# Table of mean nearest-neighbour distance and band gap for crystals of four elements

Calculated here with LC-ωPBE in the unnamed plane-wave code: mean nearest-neighbour distance and band gap of 6 crystals of four elements, one row per crystal.

| crystal | mean nearest-neighbour distance (Å) | band gap (eV) |
|---|---|---|
| BaSrLi2Bi2 (P-3m1) | 3.0690 | 4.929 |
| BaCaLi2Bi2 (P-3m1) | 3.0327 | 4.517 |
| ZnAg2SnS4 (I-4) | 2.3836 | 6.765 |
| Ba2ZrPdO6 (Fm-3m) | 2.1709 | 8.422 |
| Ba2LaNbO6 (C2/m) | 2.1692 | 10.095 |
| Sr2ZrPdO6 (Fm-3m) | 2.1329 | 8.802 |

Of all entries, BaSrLi2Bi2 comes out with the largest mean nearest-neighbour distance (3.0690 Å) and Sr2ZrPdO6 with the smallest mean nearest-neighbour distance (2.1329 Å). There is a general tendency for a larger mean nearest-neighbour distance to come with a smaller band gap. Not every pair follows the tendency. The mean nearest-neighbour distance of BaSrLi2Bi2 is larger than that of BaCaLi2Bi2 (3.0690 Å versus 3.0327 Å), while its band gap of 4.929 eV is larger than the 4.517 eV of BaCaLi2Bi2.